### Calculated isotopically pure lattice thermal conductivity at 300 K, Debye temperature, elastic constant C33 and bulk modulus for crystals that contain silver

The numbers below are calculated, not measured: isotopically pure lattice thermal conductivity at 300 K, Debye temperature, elastic constant C33 and bulk modulus for 7 crystals that contain silver, obtained with PET-OMAD-S in UPET 0.3.1.

| crystal | structure | lattice thermal conductivity at 300 K, single isotopes (W/(m K)) | elastic Debye temperature (K) | C33 (GPa) | bulk modulus (GPa) |
|---|---|---|---|---|---|
| Zn2AlAgSe4 | I-42m | 3.8 | 249.79 | 80 | 61 |
| InCd2AgSe4 | I-42m | 3.2 | 179.55 | 61 | 51 |
| Mg2AlAgSe4 | I-42m | 2.5 | 225.44 | 63 | 52 |
| GaAgTe2 | I-42d | 2.1 | 183.02 | 58 | 46 |
| ZnAg2GeTe4 | I-4 | 1.5 | 177.96 | 58 | 47 |
| CdAg2GeSe4 | I-42m | 0.7 | 179.59 | 68 | 54 |
| AlAgHg2Se4 | I-42m | 0.6 | 173.77 | 63 | 54 |

Looking down the columns, crystals with a higher bulk modulus usually also show a higher elastic constant C33. Averaged over the 3 crystals that contain aluminium, the elastic constant C33 comes to 69 GPa, compared with 61 GPa for the remaining ones.